## Screening of crystals of the CdI2 type by static permittivity and lattice parameter c

We ran PBE+D3(BJ) calculations in VASP 6.6.1 for 9 crystals of the CdI2 type. The table gives the resulting static permittivity and lattice parameter c for each of them.

| crystal | static relative permittivity | c (Å) |
|---|---|---|
| BeCl2 | 36 | 5.7443 |
| PbI2 | 17 | 6.9735 |
| SnS2 | 15 | 5.7997 |
| SiS2 | 12 | 5.7397 |
| SnO2 | 9 | 4.5644 |
| MgI2 | 7 | 6.8293 |
| MgBr2 | 6 | 6.2634 |
| CaBr2 | 6 | 6.2311 |
| MgCl2 | 5 | 5.8484 |

Among these crystals, BeCl2 has the highest static permittivity, at 36, while MgCl2 has the lowest static permittivity, at 5. In this table, the static permittivity and the lattice parameter c show no clear relation to each other. Splitting the table helps here: crystals that contain magnesium (3 of them) average 6 in static permittivity, the remaining ones 16. In the series MgCl2 5, MgBr2 6, MgI2 7, only one element changes, moving down its group, and the static permittivity rises at every step.